# Table of density of states near the Fermi level and Fermi velocity for crystals with the rock-salt structure

For 7 crystals with the rock-salt structure, the table gives the density of states near the Fermi level and Fermi velocity calculated with PBE+D2 in Quantum ESPRESSO 7.5. The column for mean atomic mass is derived from the formula alone.

| crystal | DOS within 0.2 eV of the Fermi level (states/eV per atom) | mean atomic mass (u) | mean Fermi velocity (×10⁵ m/s) |
|---|---|---|---|
| CrN | 1.212 | 33.0 | 2.2 |
| FeS | 1.474 | 44.0 | 3.1 |
| MnS | 0.561 | 43.5 | 5.8 |
| MoN | 0.840 | 55.0 | 6.0 |
| NiS | 0.676 | 45.4 | 6.9 |
| TiN | 0.420 | 30.9 | 7.1 |
| ZrN | 0.337 | 52.6 | 10.1 |

The table shows a tendency for a higher Fermi velocity to go along with a lower density of states near the Fermi level. One exception is FeS: its Fermi velocity is higher than that of CrN (3.1 ×10⁵ m/s against 2.2 ×10⁵ m/s), yet its density of states near the Fermi level is higher (1.474 states/eV per atom against 1.212 states/eV per atom). Density of states near the Fermi level ranges from 0.337 states/eV per atom for ZrN to 1.474 states/eV per atom for FeS.